**Table of lattice parameter a, band gap and formation energy for crystals of space group F-43m that contain chlorine**

13 crystals of space group F-43m that contain chlorine with their lattice parameter a, band gap and formation energy, calculated with PBEsol in GPAW.

```
crystal,a (Å),band gap (eV),formation energy (eV/atom)
CsRbTlSbCl6,11.13,1.10,-1.40
Cs2KGaCl6,11.02,3.70,-1.66
CsRbNaYCl6,10.59,5.05,-2.19
CsKInAgCl6,10.32,0.75,-1.41
CsRbLiInCl6,10.15,2.90,-1.72
CsNaGeCl6,10.18,1.46,-1.34
CsRbInCuCl6,10.05,0.00,-1.41
CsRbInAuCl6,10.36,0.00,-1.31
CsRbInAgCl6,10.34,0.77,-1.43
CsRbPdCl6,9.98,1.26,-1.28
CsRbScTlCl6,10.89,3.18,-1.92
CsRbSnCl6,10.20,2.52,-1.59
CsRbYTlCl6,11.18,3.81,-1.97
```

- Band gap tends to fall as formation energy rises in this table.
- CsRbPdCl6 and CsRbInCuCl6 go against this. CsRbPdCl6 has the higher formation energy (−1.28 eV/atom against −1.41 eV/atom) but a larger band gap (1.26 eV against 0.00 eV).
- The tendency also fails for CsNaGeCl6 and CsRbInAgCl6: with a higher formation energy than CsRbInAgCl6 (−1.34 eV/atom against −1.43 eV/atom), CsNaGeCl6 still has a larger band gap (1.46 eV against 0.77 eV).
- Of all entries, CsRbPdCl6 has the highest formation energy and CsRbNaYCl6 the lowest formation energy, with −1.28 eV/atom and −2.19 eV/atom.
- With one element replaced down its group (CsRbInCuCl6 −1.41 eV/atom, CsRbInAgCl6 −1.43 eV/atom, CsRbInAuCl6 −1.31 eV/atom), formation energy does not change in one direction.